# Crystals of space group P-3m1 that contain sulfur compared by elastic constant C33 and minimum optical phonon frequency

The table below lists the elastic constant C33 and minimum optical phonon frequency of 17 crystals of space group P-3m1 that contain sulfur, all calculated with SevenNet-l3i5 in SevenNet.

```
crystal	C33 (GPa)	min. optical phonon at Γ (cm⁻¹)
GePb2S3	82.1	-74.38
Ca2ZrVS6	91.6	-132.28
MnCdS2	115.1	49.54
Ag3Bi2SbS6	67.8	-58.74
Ge2SnS3	79.0	-109.47
Sc2GaInS6	121.6	-83.22
In3Te2S	58.4	46.28
Al3Te2S	83.0	72.25
ScGa2InS6	95.1	-94.00
Nb4BPS2	232.6	75.69
Li3Bi2PS6	61.0	-257.74
Ga3Te2S	55.7	53.27
CdSn2S3	82.7	-26.48
AlInCu2S4	251.2	17.51
ScTaS2	277.8	119.56
Eu3Te2S	50.5	52.12
Sn3Te2S	60.8	-58.95
```

No crystal in the table exceeds ScTaS2 in minimum optical phonon frequency (119.56 cm⁻¹), and none falls below Li3Bi2PS6 (−257.74 cm⁻¹). Sorting the crystals by minimum optical phonon frequency does not bring any order into the elastic constant C33.

Before using a structure, check its phonon table. Any negative frequency there is an imaginary frequency, so the structure would not be stable in the form shown. Not all of these crystals need be possible to make. The calculations do not settle that question, and some entries exist only on paper.